Here we compare 7 crystals that contain oxygen. For each one the table gives the band gap, density and volume per atom. The values come from PBEsol calculations in VASP.

```json
[
  {"crystal": "BiFeO3", "structure": "cubic perovskite", "band gap (eV)": 0.0, "density (g/cm³)": 9.47, "volume per atom (Å³)": 10.97},
  {"crystal": "RbRu4O8", "structure": "I4/m", "band gap (eV)": 0.0, "density (g/cm³)": 6.70, "volume per atom (Å³)": 11.78},
  {"crystal": "NaLaTiSnO6", "structure": "P4mm", "band gap (eV)": 1.9, "density (g/cm³)": 5.68, "volume per atom (Å³)": 12.41},
  {"crystal": "K2PdPbO4", "structure": "I-4m2", "band gap (eV)": 0.0, "density (g/cm³)": 6.38, "volume per atom (Å³)": 14.82},
  {"crystal": "K2LaNdO4", "structure": "I-4m2", "band gap (eV)": 0.3, "density (g/cm³)": 5.13, "volume per atom (Å³)": 17.22},
  {"crystal": "LiHgAs3O6", "structure": "R3", "band gap (eV)": 2.1, "density (g/cm³)": 4.21, "volume per atom (Å³)": 18.95},
  {"crystal": "La2O3", "structure": "P6/mmm", "band gap (eV)": 1.4, "density (g/cm³)": 4.84, "volume per atom (Å³)": 22.34}
]
```

As a rule, a higher density comes with a smaller band gap. The rule is a tendency, not a law. An exception is NaLaTiSnO6 against K2LaNdO4: NaLaTiSnO6 has the higher density of the two (5.68 g/cm³ against 5.13 g/cm³), yet its band gap of 1.9 eV is larger than that of K2LaNdO4 (0.3 eV).